Calculated volume per atom and band gap of crystals that contain chlorine

The table lists the volume per atom and band gap of 6 crystals that contain chlorine, calculated with PBEsol in VASP 6.6.1.

```json
[
  {"crystal": "Cs2AgSbCl6 (P4/mmm)", "volume per atom (Å³)": 29.722, "band gap (eV)": 0.00},
  {"crystal": "SnPbNCl (R3m)", "volume per atom (Å³)": 20.947, "band gap (eV)": 0.00},
  {"crystal": "Sr2FeClO3 (P4/nmm)", "volume per atom (Å³)": 15.357, "band gap (eV)": 0.00},
  {"crystal": "CsRbNi2Cl6 (P-6m2)", "volume per atom (Å³)": 24.673, "band gap (eV)": 0.88},
  {"crystal": "K2LiBiCl6 (P4/mmm)", "volume per atom (Å³)": 29.733, "band gap (eV)": 1.50},
  {"crystal": "PbICl (half-Heusler)", "volume per atom (Å³)": 33.712, "band gap (eV)": 2.33}
]
```

As a tendency, the volume per atom is larger in those crystals whose band gap is larger. The tendency does not hold for CsRbNi2Cl6 and Cs2AgSbCl6. Although CsRbNi2Cl6 has a larger band gap (0.88 eV, compared with 0.00 eV), its volume per atom is smaller: 24.673 Å³ against 29.722 Å³.

With PBEsol, calculated band gaps tend to fall below the measured values.